Set: 8 crystals of space group R3m. Quantities: Young's modulus, maximum zone-centre phonon frequency without LO shift and volume per atom. Source: PET-OMAD-S calculations in UPET. The mean atomic mass is not a calculated result. It follows from the formula.

| crystal | Young's modulus (GPa) | max. phonon at Γ, no LO shift (cm⁻¹) | mean atomic mass (u) | volume per atom (Å³) |
|---|---|---|---|---|
| Ga2In3N5 | 164.09 | 673.8 | 55.39 | 13.856 |
| In3AgAu2 | 23.53 | 149.3 | 141.04 | 22.434 |
| HgSiSb2 | 23.30 | 327.6 | 118.05 | 30.412 |
| MgPb4TeSe4 | 58.37 | 221.9 | 129.66 | 27.799 |
| AlGaBiAs | 60.12 | 335.6 | 95.15 | 27.217 |
| Ga4InN5 | 216.95 | 707.3 | 46.37 | 12.177 |
| Li4Au2GePb | 56.36 | 360.6 | 87.69 | 16.240 |
| W2Si3C5 | 253.12 | 833.8 | 51.20 | 11.246 |

Of all entries, W2Si3C5 shows the highest Young's modulus, 253.12 GPa. At the other end is HgSiSb2, with 23.30 GPa. In most cases, where the Young's modulus is higher, the maximum zone-centre phonon frequency without LO shift is higher. In3AgAu2 goes against this. Its Young's modulus is higher than that of HgSiSb2 (23.53 GPa against 23.30 GPa). Yet its maximum zone-centre phonon frequency without LO shift is lower (149.3 cm⁻¹ against 327.6 cm⁻¹).